Results for point defects in crystals that contain palladium: maximum shift of a host atom, density of states near the Fermi level, outward shift of the neighbours and defect formation energy

We report the maximum shift of a host atom, density of states near the Fermi level, outward shift of the neighbours and defect formation energy of 9 point defects in crystals that contain palladium. All values were computed with PBEsol in VASP.

| crystal | crystal structure | defect | max. shift of a host atom (Å) | DOS within 0.4 eV of the Fermi level (states/eV per atom) | mean outward shift of neighbours (Å) | defect formation energy (eV) |
|---|---|---|---|---|---|---|
| PdTeSe | P3m1 | Te-on-Pd antisite, cell of 27 atoms | 0.285 | 0.422 | 0.23 | 1.5 |
| Al3Pd5 | Pbam | Al-on-Pd antisite (next to 6 Al and 7 Pd), cell of 32 atoms | 0.241 | 0.341 | 0.00 | −0.3 |
| PdPb2 | I4/mcm | Pb vacancy, cell of 23 atoms | 0.232 | 0.475 | −0.03 | 1.1 |
| PdTe2 | CdI2 type | Te-on-Pd antisite, cell of 27 atoms | 0.230 | 0.452 | 0.23 | 2.3 |
| InPd2Sb | P4/mmm | Sb vacancy, cell of 31 atoms | 0.182 | 0.399 | 0.03 | 0.7 |
| Nb2PdSe3S3 | – | Se vacancy (site 1 of 3), sheet, cell of 26 atoms | 0.143 | 0.325 | 0.05 | 2.2 |
| LaAl3Pd2 | P6/mmm | Pd-on-Al antisite, cell of 36 atoms | 0.124 | 0.523 | 0.01 | 0.0 |
| LiPd2Ge | Heusler | Pd-on-Ge antisite, cell of 32 atoms | 0.107 | 0.441 | 0.11 | 1.1 |
| Ti2ZnPd | P4/mmm | Pd-on-Zn antisite, +2% biaxial strain in the (001) plane, cell of 32 atoms | 0.012 | 1.185 | 0.01 | −0.5 |

Crystals with a larger outward shift of the neighbours tend to have a higher defect formation energy. The trend is not strict. An exception appears for the Pd-on-Al antisite in LaAl3Pd2 and the Pb vacancy in PdPb2. Their outward shifts of the neighbours are 0.01 Å and −0.03 Å, so the outward shift of the neighbours of the Pd-on-Al antisite in LaAl3Pd2 is larger. Their defect formation energies are 0.0 eV and 1.1 eV, so the defect formation energy of the Pd-on-Al antisite in LaAl3Pd2 is lower.

Each defect is neutral. Its energy is computed for atoms exchanged with the pure elements.